A comparison of electron affinity and band gap for films with (110) faces

In the following table I have gathered the electron affinity and band gap of 11 films with (110) faces, which were obtained from PBEsol calculations carried out in VASP 6.6.1.

```
crystal       crystal structure              film  electron affinity (eV)  band gap (eV)
BAs(110)            zinc blende            21.9 Å                     4.9           0.18
K3Sb(110)                 Fm-3m            11.9 Å                     2.3           0.40
SiGe(110)           zinc blende  17.7 Å, H-capped                     3.6           0.73
Ga2AsP(110)               I-42d            13.7 Å                     4.4           0.74
InP(110)            zinc blende             8.4 Å                     4.0           1.27
SiSn(110)           zinc blende   6.4 Å, H-capped                     3.3           1.40
BN(110)             zinc blende             6.4 Å                     4.4           2.13
Mg4ZnO5(110)               I4/m            14.2 Å                     2.3           2.48
MgV2O6(110)                C2/m             6.5 Å                     5.0           2.54
LiH(110)              rock salt            18.3 Å                     1.5           2.69
HfTiO4(110)                C2/m             7.2 Å                     4.0           3.48
```

Of all the crystals in the table, MgV2O6(110) has the largest electron affinity at 5.0 eV, while LiH(110) has the smallest electron affinity at 1.5 eV. Knowing the band gap of a crystal in this table does not give a clear indication of its electron affinity.